For 19 crystals of space group P-31c that contain fluorine, the volume per atom, lattice parameter c and formation energy were calculated with PBE+U using VASP and are given below. The mean atomic mass is not a calculated result but follows directly from the formula. Calculations of this kind cannot tell whether each of these crystals can be prepared, and some of them exist only on paper.

```
crystal   mean atomic mass (u)  volume per atom (Å³)   c (Å)  formation energy (eV/atom)
BaNaNiF6                    37                 16.47  10.706                      -2.974
SrVCuF6                     35                 15.40  10.410                      -3.084
VAgHgF6                     53                 15.24   9.342                      -2.249
NaSrNiF6                    31                 15.04  10.084                      -2.970
BaLiNiF6                    35                 14.98  11.084                      -3.011
CaFeCuF6                    30                 13.84   9.829                      -2.839
SrLiNiF6                    30                 13.71  10.440                      -3.015
LiVHgF6                     41                 13.37   9.948                      -2.727
CaZnNiF6                    31                 13.32   9.855                      -3.070
LiFeHgF6                    42                 13.19   9.939                      -2.478
NaMnGaF6                    29                 12.82   9.149                      -2.983
LiNiHgF6                    42                 12.81   9.848                      -2.152
CaLiNiF6                    24                 12.48   9.810                      -3.014
LiFePtF6                    41                 12.35   9.463                      -2.208
MgVCuF6                     28                 12.01   9.218                      -2.913
MgNiCuF6                    29                 11.36   9.007                      -2.613
Mg2CoF6                     25                 11.34   8.928                      -3.323
LiZnFeF6                    27                 11.26   9.081                      -2.762
LiGaNiF6                    28                 10.79   8.938                      -2.804
```

BaLiNiF6 shows the largest lattice parameter c in the table, 11.084 Å, while Mg2CoF6 shows the smallest, 8.928 Å. Crystals with a larger volume per atom mostly have a larger lattice parameter c as well. VAgHgF6 does not follow this tendency: its volume per atom is larger than that of LiFeHgF6 (15.24 Å³ compared with 13.19 Å³), yet its lattice parameter c is smaller (9.342 Å compared with 9.939 Å). The lattice parameter c increases steadily down the group in the series CaLiNiF6 9.810 Å, SrLiNiF6 10.440 Å, BaLiNiF6 11.084 Å.